Maximum atomic spin moment and density of states near the Fermi level across a set of films that contain nickel

Using FLEUR at the LDA level, we computed the maximum atomic spin moment and density of states near the Fermi level of 7 films that contain nickel. The table collects these results. Before the calculations, all structures were relaxed with a different method, PBEsol.

```
crystal	crystal structure	film	max. spin moment of an atom (μB)	DOS within 0.2 eV of the Fermi level (states/eV per atom)
Co5Ni(001)	P2/m	12.0 Å	1.7	1.2
FeNi(10-10)	R-3m	5.7 Å	2.7	1.2
CoNi2(0001)	–	12 Å, Ni at the surface	1.7	1.3
Ni3Au2(0001)	–	10 Å, Au at the surface	0.7	1.3
Mn2Fe3Ni5(101)	–	10 Å, Mn at the surface	2.9	1.1
FeNi3(111)	Cu3Au type	8.1 Å	2.8	0.9
CoNiCu(100)	C2/m	12.2 Å	1.6	1.2
```

In most cases, the crystal with the larger maximum atomic spin moment has the lower density of states near the Fermi level. CoNi2(0001) and CoNiCu(100) go against this. The maximum atomic spin moment is larger for CoNi2(0001) (1.7 μB) than for CoNiCu(100) (1.6 μB), whereas the density of states near the Fermi level of CoNi2(0001), 1.3 states/eV per atom, is higher than that of CoNiCu(100), 1.2 states/eV per atom.